Calculated Young's modulus, elastic constant C13, elastic constant C11 and elastic constant C12 for crystals that contain gallium

So what we're looking at is Young's modulus, elastic constant C13, elastic constant C11 and elastic constant C12 for 9 crystals that contain gallium, all calculated with PBEsol in VASP.

| crystal | Young's modulus (GPa) | C13 (GPa) | C11 (GPa) | C12 (GPa) |
|---|---|---|---|---|
| Al2GaInO6 (P-3m1) | 246.1 | 127.3 | 320 | 175.57 |
| ScGaIn2O6 (P-6m2) | 177.2 | 113.9 | 267 | 160.08 |
| YGaN2 (P4/mmm) | 265.2 | 103.6 | 328 | 70.40 |
| AlGa2Co2 (P-3m1) | 196.6 | 78.9 | 256 | 108.03 |
| AlGa2P3 (I-4m2) | 126.7 | 62.2 | 162 | 32.18 |
| GaB2SbAs2 (I-4m2) | 174.7 | 61.0 | 205 | 24.84 |
| Ga5SbP4 (I-4m2) | 116.2 | 53.8 | 148 | 26.10 |
| Mg2GaAgSe4 (I-42m) | 44.1 | 46.2 | 68 | 48.36 |
| Al3GaSb2As2 (R3m) | 80.9 | 32.2 | 105 | 38.69 |

- There's a tendency here. Where the elastic constant C11 is higher, the Young's modulus is usually higher as well.
- Not every crystal fits, though. ScGaIn2O6 has an elastic constant C11 of 267 GPa against 256 GPa for AlGa2Co2, but its Young's modulus, at 177.2 GPa, is lower than the 196.6 GPa of AlGa2Co2.
- The Young's modulus spans from 44.1 GPa for Mg2GaAgSe4 up to 265.2 GPa for YGaN2.